Computed volume per atom and density in crystals of space group P6/mmm that contain aluminium

Calculations with PBE in VASP give the volume per atom and density of the 17 crystals of space group P6/mmm that contain aluminium listed here.

| crystal | volume per atom (Å³) | density (g/cm³) |
|---|---|---|
| AlAs5 | 21.5 | 5.172 |
| Al5Cl2 | 20.3 | 2.404 |
| AlCu6 | 14.5 | 6.674 |
| TiAl | 18.2 | 3.415 |
| Ti3Al2 | 23.7 | 2.768 |
| TaAl2 | 16.2 | 8.007 |
| Rb2AlH4 | 33.5 | 1.430 |
| Al2C3 | 11.5 | 2.592 |
| SmAl3Pd2 | 18.5 | 6.648 |
| AlSe | 19.5 | 4.518 |
| Lu2AlN3 | 14.5 | 7.980 |
| KLu2Al3 | 27.6 | 4.708 |
| Al4B3Sb | 15.5 | 3.506 |
| AlIn2Sb2As | 41.6 | 3.829 |
| NbAl4Ga2 | 19.3 | 4.174 |
| AlGa3N2 | 25.3 | 2.895 |
| AlH3 | 10.7 | 1.163 |

There is no obvious connection here between the density and the volume per atom. Density can be written as mean atomic mass divided by volume per atom, and with units of u and Å³ the conversion factor to g/cm³ is 1.6605. Among these crystals, the volume per atom is largest for AlIn2Sb2As and smallest for AlH3, at 41.6 Å³ and 10.7 Å³ respectively.

As PBE usually overestimates volumes a little, the densities here are likely slightly lower than measured.